Given below are mean nearest-neighbour distance, density and band gap of 8 crystals that contain oxygen, as calculated with PBEsol using CP2K. Mean atomic masses are taken from the formulas, not from the calculations.

\begin{tabular}{lrrrr}
\hline
crystal & mean nearest-neighbour distance (Å) & density (g/cm³) & band gap (eV) & mean atomic mass (u) \\
\hline
SiGeN2O (Cc) & 1.7070 & 3.69 & 3.6 & 29 \\
SiGe3O8 (P2/m) & 1.8515 & 5.58 & 1.6 & 31 \\
LiNbO3 (Amm2) & 1.8853 & 3.94 & 2.4 & 30 \\
NaIO2F2 (Cmcm) & 2.0285 & 3.81 & 3.3 & 37 \\
Sr2TiPbO6 (Amm2) & 2.0671 & 6.12 & 0.9 & 53 \\
HfO2 (Pbca) & 2.0692 & 10.41 & 4.0 & 70 \\
BiFeO3 (cubic perovskite) & 2.0827 & 9.13 & 0.0 & 63 \\
Sr2ZrSnO6 (Amm2) & 2.2142 & 5.66 & 2.2 & 48 \\
\hline
\end{tabular}

The largest mean nearest-neighbour distance is found for Sr2ZrSnO6 (2.2142 Å), the smallest for SiGeN2O (1.7070 Å). Where the mean nearest-neighbour distance is larger, the mean atomic mass is usually higher as well. Against this trend, the mean atomic mass of Sr2ZrSnO6 (48 u) is lower than that of HfO2 (70 u), even though the mean nearest-neighbour distance of Sr2ZrSnO6 (2.2142 Å) is larger than that of HfO2 (2.0692 Å).